Using VASP 6.6.1 and revTPSS, we determined the lattice parameter a and minimum direct gap of 7 crystals with the half-Heusler structure. The table summarizes these results.

| crystal | a (Å) | minimum direct gap (eV) |
|---|---|---|
| TiPtSi | 5.847 | 1.8 |
| ZrCoSb | 6.028 | 1.8 |
| HfPtSi | 6.038 | 2.1 |
| ZrPtSi | 6.080 | 1.8 |
| YNiSb | 6.284 | 1.2 |
| YPdSb | 6.533 | 1.1 |
| YPtSb | 6.547 | 0.5 |

The data showed a general tendency for the minimum direct gap to be smaller where the lattice parameter a was larger. One deviation concerned HfPtSi and TiPtSi. Although HfPtSi had the larger lattice parameter a, with 6.038 Å against 5.847 Å, its minimum direct gap (2.1 eV) was larger than that of TiPtSi (1.8 eV). The extremes of the lattice parameter a were 6.547 Å for YPtSb and 5.847 Å for TiPtSi.